For 11 crystals that contain strontium, we collect here the Grüneisen parameter, minimum direct gap and mean nearest-neighbour distance as calculated with PBEsol using VASP.

| crystal | Grüneisen parameter at 300 K | minimum direct gap (eV) | mean nearest-neighbour distance (Å) |
|---|---|---|---|
| SrBi2O6 (P-31m) | 0.705 | 1.55 | 2.170 |
| SrLiP (P6_3/mmc) | 1.144 | 1.37 | 2.737 |
| SrAlGeH (P3m1) | 1.190 | 1.32 | 2.122 |
| Sr3SbN (Pm-3m) | 1.362 | 0.15 | 2.784 |
| Sr2PI (R-3m) | 1.440 | 1.53 | 3.117 |
| Ba3SrTe4 (Pm-3m) | 1.470 | 1.47 | 3.436 |
| Sr2BrN (R-3m) | 1.536 | 1.84 | 2.764 |
| Sr4Te3Se (Pm-3m) | 1.568 | 1.64 | 3.262 |
| BaSrF4 (P4/mmm) | 1.711 | 6.62 | 2.553 |
| SrCaF4 (P4/mmm) | 1.794 | 6.89 | 2.400 |
| SrCa3F8 (Pm-3m) | 1.795 | 6.99 | 2.376 |

The largest Grüneisen parameter in the table belongs to SrCa3F8 (1.795), and the smallest to SrBi2O6 (0.705). The Grüneisen parameter and the minimum direct gap tend to rise together, with a larger Grüneisen parameter generally accompanied by a larger minimum direct gap. Still, there are departures from the trend, such as Sr3SbN and SrBi2O6. Here Sr3SbN has the larger Grüneisen parameter, at 1.362 against 0.705, while its minimum direct gap is smaller, at 0.15 eV against 1.55 eV. Taken as a group, the 3 crystals that contain fluorine show a mean Grüneisen parameter of 1.767. For the remaining crystals the mean is 1.302.